r2SCAN calculations in VASP gave the formation energy and band gap listed here for 8 crystals of space group Cm.

| crystal | formation energy (eV/atom) | band gap (eV) |
|---|---|---|
| Si9SnC2 | 0.4295 | 0.0 |
| NbMoSi3C5 | 0.1579 | 0.0 |
| ZrSiGe4Sn2 | 0.0759 | 0.0 |
| Si2Ge9Sn | 0.0524 | 0.0 |
| NiPt3Si4 | -0.6394 | 0.0 |
| Ta2Nb2WMoC3N3 | -0.7492 | 0.0 |
| Sr2Mg3CdBi2Sb2 | -0.7780 | 1.0 |
| Sc3Ga2InN6 | -1.1166 | 1.7 |

On the whole, the band gap is smaller where the formation energy is higher. Averaged over the 5 crystals that contain silicon, the formation energy is 0.0153 eV/atom. For the others it is -0.8813 eV/atom.